**Results for crystals of space group C2/m: density of states near the Fermi level and Young's modulus**

All values in the table were calculated with PBEsol using the unnamed code. They cover the density of states near the Fermi level and Young's modulus of 14 crystals of space group C2/m.

```
crystal,DOS within 0.2 eV of the Fermi level (states/eV per atom),Young's modulus (GPa)
Ga4Ru3,0.748,105.0
EuGaO3,0.881,132.2
Nb2S5,0.105,33.7
SrZrNi4P4,0.327,225.2
Zr2V2ReW,0.803,176.2
Al5Cu3Ru2,0.379,202.9
TaCu5,0.385,146.2
ZrTa4C5,0.284,547.1
Al2NiRh,0.583,173.2
NbCo4Mo,1.318,251.8
Si4C,0.103,177.7
TiTa2Nb2N5,0.352,396.3
Al2PtRh,0.570,185.1
TaNbC2,0.347,547.0
```

The density of states near the Fermi level ranges from 0.103 states/eV per atom for Si4C to 1.318 states/eV per atom for NbCo4Mo. Young's modulus and density of states near the Fermi level show no consistent trend with respect to each other here.